**Table of ionisation energy and mean nearest-neighbour distance for films that contain oxygen**

The 9 films that contain oxygen in the table come with their ionisation energy and mean nearest-neighbour distance. These are PBEsol results from Quantum ESPRESSO 7.5.

```
crystal	crystal structure	film	ionisation energy (eV)	mean nearest-neighbour distance (Å)
Ba3In2O6(101)	I4/mmm	4.1 Å	4.5	2.227
Zr4HfO10(100)	I4/m	8.0 Å	4.1	2.008
Al2CO(11-20)	P-6m2	3.5 Å	5.5	1.901
Li2TaNbO6(11-20)	R-3	10.3 Å	7.0	1.889
LiTaO3(11-20)	R3c	10.3 Å	6.8	1.887
ZrGeO4(100)	Cmmm	6.5 Å	7.9	1.886
LiIO3(10-10)	P6_3	18.7 Å	6.5	1.878
TiO2(001)	Pbcn	9.8 Å	7.0	1.827
SiO2(110)	I-42d	8.8 Å	8.2	1.592
```

The largest mean nearest-neighbour distance in the table belongs to Ba3In2O6(101), at 2.227 Å. The smallest belongs to SiO2(110), at 1.592 Å. A larger mean nearest-neighbour distance mostly goes with a lower ionisation energy here. Li2TaNbO6(11-20) breaks the pattern when set beside LiIO3(10-10). Its mean nearest-neighbour distance is larger (1.889 Å against 1.878 Å). Its ionisation energy, however, is higher (7.0 eV against 6.5 eV).